**A comparison of distance to the site's neighbours and maximum atomic spin moment across point defects in crystals that contain nickel**

Listed below are 9 point defects in crystals that contain nickel, each with its distance to the site's neighbours and maximum atomic spin moment, all calculated with r2SCAN as implemented in the unnamed code.

```
crystal     crystal structure                      defect  mean distance to neighbours (Å)  max. spin moment of an atom (μB)
Ca2NiN2                I4/mmm   O-doped, cell of 30 atoms                            1.861                             1.124
MnNiHO3                Cmc2_1  Al-doped, cell of 24 atoms                            1.871                             3.376
TiNiO3                    R-3                      25% Fe                            2.087                             3.485
CaNi4O8                  R-3m   S-doped, cell of 26 atoms                            2.191                             1.689
NiO                 rock salt                    12.5% Au                            2.306                             1.701
La3Ni2O6               I4/mmm   N-doped, cell of 33 atoms                            2.326                             1.332
NiGe                     Pnma                      25% Fe                            2.565                             1.628
Fe2Ni3Pt3                Pmm2                    16.7% Pd                            2.660                             3.406
Fe6Co6NiPt               P4mm                    16.7% Ru                            2.729                             3.106
```

The maximum atomic spin moment ranges from 1.124 μB for O-doped Ca2NiN2 to 3.485 μB for TiNiO3 with 25% Fe. Comparing the distance to the site's neighbours with the maximum atomic spin moment across the table reveals no consistent pattern. Although the distance to the site's neighbours of O-doped Ca2NiN2 (1.861 Å) is close to that of Al-doped MnNiHO3 (1.871 Å), their maximum atomic spin moment differs markedly: 1.124 μB against 3.376 μB.